Table of distance to the site's neighbours and substitution energy for arsenic-doped crystals

This table covers 7 arsenic-doped crystals. Listed are distance to the site's neighbours and substitution energy, calculated at the BEEF-vdW level with VASP.

```
crystal,crystal structure,defect,mean distance to neighbours (Å),substitution energy (eV)
Si4GeC2,R3m,"As-doped, cell of 42 atoms",2.335,0.32
NbN,WC type,"As-doped, cell of 36 atoms",2.389,4.81
HfNi2Si2,I4/mmm,"As-doped, cell of 45 atoms",2.338,0.76
Ni2Ge,P6_3/mmc,"As-doped, cell of 36 atoms",2.559,0.37
V3Ge,Pm-3n,"As-doped, cell of 32 atoms",2.653,-0.47
ZrHfTaS6,–,"As-doped, sheet, cell of 27 atoms",2.648,2.03
AlCo2Si2,P-3m1,"As-doped, cell of 45 atoms",2.616,1.05
```

At the top of the distance to the site's neighbours range is As-doped V3Ge with 2.653 Å. At the bottom is As-doped Si4GeC2 with 2.335 Å. No clear link between distance to the site's neighbours and substitution energy appears in these data. Of the crystals, 3 contain silicon. Their distance to the site's neighbours averages 2.430 Å, against 2.562 Å for the remainder. For As-doped V3Ge and As-doped ZrHfTaS6, distance to the site's neighbours is nearly equal at 2.653 Å and 2.648 Å, while substitution energy differs clearly, -0.47 eV against 2.03 eV.

The defects carry no charge. Atoms removed or added are exchanged with the pure elements.